### Calculated effective electron mass and minimum direct gap of crystals of three elements

For 7 crystals of three elements, the effective electron mass and minimum direct gap were calculated with PBE in ABINIT 10.8.3 and are given in the table. Before these calculations, the structures were relaxed with PBE+D3(BJ). The mean atomic mass follows from the chemical formula alone.

\begin{tabular}{lrrr}
\hline
crystal & mean atomic mass (u) & electron mass (mₑ) & minimum direct gap (eV) \\
\hline
Ga4TeSe3 (P3m1) & 80.43 & 0.087 & 0.43 \\
Al2PN (P-6m2) & 24.74 & 0.129 & 0.63 \\
Ga2SeS (R3m) & 62.62 & 0.155 & 1.14 \\
GaInS2 (R3m) & 62.17 & 0.159 & 0.92 \\
WMoS4 (P-6m2) & 68.01 & 0.555 & 1.55 \\
HfSnS4 (P3m1) & 70.91 & 0.550 & 1.71 \\
LiAsO2 (P4mm) & 28.46 & 0.429 & 1.59 \\
\hline
\end{tabular}

The minimum direct gap ranges from 0.43 eV for Ga4TeSe3 to 1.71 eV for HfSnS4. As a tendency, the effective electron mass increases with the minimum direct gap. An exception appears when Ga2SeS is compared with GaInS2. With a minimum direct gap of 1.14 eV against 0.92 eV, Ga2SeS has the larger minimum direct gap, while its effective electron mass (0.155 mₑ) is smaller than that of GaInS2 (0.159 mₑ). The mean minimum direct gap is 0.83 eV for the 3 crystals that contain gallium and 1.37 eV for the others.